# Crystals of space group Amm2, calculated minimum direct gap and volume per atom

Calculated values of minimum direct gap and volume per atom for 8 crystals of space group Amm2 follow. Method: vdW-DF-C09. Program: SIESTA.

```
crystal    minimum direct gap (eV)  volume per atom (Å³)
BaSn2PbO6                     1.10                14.293
Al4SbAs3                      0.83                24.809
SnPbSeS                       0.58                25.911
BaTiO3                        2.29                12.751
LiBiS2                        1.36                22.396
CaZn2CdO4                     0.86                14.599
Ba2ZrTiO6                     3.02                13.916
KLaTi2O6                      2.08                11.847
```

The largest volume per atom belongs to SnPbSeS (25.911 Å³), the smallest volume per atom to KLaTi2O6 (11.847 Å³). Volume per atom and minimum direct gap tend to run opposite ways: a larger volume per atom mostly means a smaller minimum direct gap. Ba2ZrTiO6 and KLaTi2O6 run against the tendency. Ba2ZrTiO6 has the larger volume per atom, 13.916 Å³ against 11.847 Å³, yet the larger minimum direct gap, 3.02 eV against 2.08 eV. Crystals that contain oxygen (5 in the table) average 13.481 Å³ in volume per atom, the remaining ones 24.372 Å³.